Here are 10 elemental crystals with their transverse speed of sound, maximum zone-centre phonon frequency without LO shift, Poisson's ratio and shear modulus. The values come from r2SCAN calculations run in VASP.

```
crystal        transverse speed of sound (km/s)  max. phonon at Γ, no LO shift (cm⁻¹)  Poisson's ratio  shear modulus (GPa)
C (Ia-3)                                 12.250                               1359.81             0.04                535.2
Si (Ia-3)                                 5.518                                462.40             0.17                 77.5
Si (diamond)                              5.471                                518.52             0.21                 69.4
Rh (P6_3/mmc)                             3.394                                244.79             0.28                142.8
Ge (P4_32_12)                             3.093                                287.55             0.17                 55.0
Nb (Fd-3m)                                2.427                                343.41             0.37                 48.6
Sn (diamond)                              2.131                                191.52             0.26                 25.3
Sn (Cmcm)                                 1.980                                204.99             0.27                 20.3
Te (P3_221)                               1.398                                142.33             0.22                 11.4
Te (R-3)                                  1.340                                138.22             0.17                 10.3
```

The maximum zone-centre phonon frequency without LO shift runs from 138.22 cm⁻¹ for Te (R-3) up to 1359.81 cm⁻¹ for C. There is a rough trend. A higher transverse speed of sound usually comes with a higher maximum zone-centre phonon frequency without LO shift. Compare Rh and Nb: Rh has a transverse speed of sound of 3.394 km/s and Nb one of 2.427 km/s, so Rh has the higher transverse speed of sound. Its maximum zone-centre phonon frequency without LO shift is lower, though: 244.79 cm⁻¹ for Rh, 343.41 cm⁻¹ for Nb.